Each row holds one of 6 sheets that contain tellurium. The columns give the density of states near the Fermi level and work function, calculated with optB86b-vdW in VASP. The crystal structures had been relaxed with PBE+D3(BJ) before these calculations.

| crystal | form | DOS within 0.2 eV of the Fermi level (states/eV per atom) | work function (eV) |
|---|---|---|---|
| WMoTe4 | single layer | 0.2 | 4.601 |
| WTe2 | single layer | 0.2 | 4.538 |
| W4Te7Se | single layer | 0.2 | 4.489 |
| ZrTeSe | single layer | 0.3 | 5.030 |
| VTe2 | 5 layers | 0.7 | 4.806 |
| HfTaTe2S2 | 2 layers | 0.5 | 4.810 |

In most cases, the crystal with the larger work function also has the higher density of states near the Fermi level. Some pairs break this pattern. ZrTeSe and VTe2 form an exception. The work function of ZrTeSe is 5.030 eV, against 4.806 eV for VTe2. The density of states near the Fermi level of ZrTeSe is 0.3 states/eV per atom, which is lower than the 0.7 states/eV per atom of VTe2. The mean density of states near the Fermi level is 0.2 states/eV per atom for the 3 crystals that contain tungsten. It is 0.5 states/eV per atom for the remaining crystals.